# Calculated band gap and surface energy of films with (010) faces that contain sulfur

Below are the band gap and surface energy of 9 films with (010) faces that contain sulfur. All values come from calculations with PBE in VASP.

\begin{tabular}{lrrrr}
\hline
crystal & crystal structure & film & band gap (eV) & surface energy (J/m²) \\
\hline
Cu2GeS3(010) & Cc & 5.7 Å & 0.000 & 0.346 \\
Nb2CS(010) & Imm2 & 7.9 Å & 0.000 & 2.262 \\
SnPb2SeS2(010) & Cm & 8.5 Å & 1.104 & 0.193 \\
BaSeS(010) & Cc & 9.8 Å & 1.280 & 0.497 \\
Cd3HgSe2S2(010) & Cm & 6.5 Å & 1.561 & 0.246 \\
Na2S(010) & Pnma & 6.5 Å & 1.796 & 0.427 \\
K2TaAgS4(010) & Fddd & 16.9 Å & 1.842 & 0.188 \\
GaInS3(010) & Cm & 5.8 Å & 1.915 & 0.356 \\
La2S2O(010) & Pnma & 8.2 Å & 2.299 & 0.833 \\
\hline
\end{tabular}

Of the crystals in the table, Nb2CS(010) has the highest surface energy (2.262 J/m²) and K2TaAgS4(010) has the lowest surface energy (0.188 J/m²). No clear connection between the surface energy and the band gap can be read from this table.